# Calculated volume per atom, density and formation energy for crystals that contain cadmium

The table below gives the volume per atom, density and formation energy of 7 crystals that contain cadmium, calculated with PBEsol in Quantum ESPRESSO.

```
crystal      structure  volume per atom (Å³)  density (g/cm³)  formation energy (eV/atom)
Mg3CdTe2S2        Cmm2                 27.88            3.758                       -0.92
Zn3CdS4           P3m1                 20.48            4.426                       -0.75
Be3CdTe2S2        Cmm2                 20.50            4.644                       -0.52
Mg4CdO5           Immm                 10.22            4.707                       -2.38
ZnBe2CdO4           Pm                  9.76            5.523                       -1.88
CdAg2SnTe3S         Cc                 30.14            5.935                       -0.18
Cd2WMoO8            P2                 12.42            7.046                       -1.84
```

At 30.14 Å³, the volume per atom of CdAg2SnTe3S exceeds that of every other entry, and at 9.76 Å³, the volume per atom of ZnBe2CdO4 is below all the rest. Taken as a whole, the table suggests that a larger volume per atom usually accompanies a higher formation energy.

Zn3CdS4 and Mg3CdTe2S2 illustrate an exception: the formation energy of Zn3CdS4 (-0.75 eV/atom) is higher than that of Mg3CdTe2S2 (-0.92 eV/atom), but the volume per atom of Zn3CdS4 (20.48 Å³) is smaller than that of Mg3CdTe2S2 (27.88 Å³). A mean volume per atom of 24.75 Å³ is found for the 4 crystals that contain sulfur, and one of 10.80 Å³ for those that do not.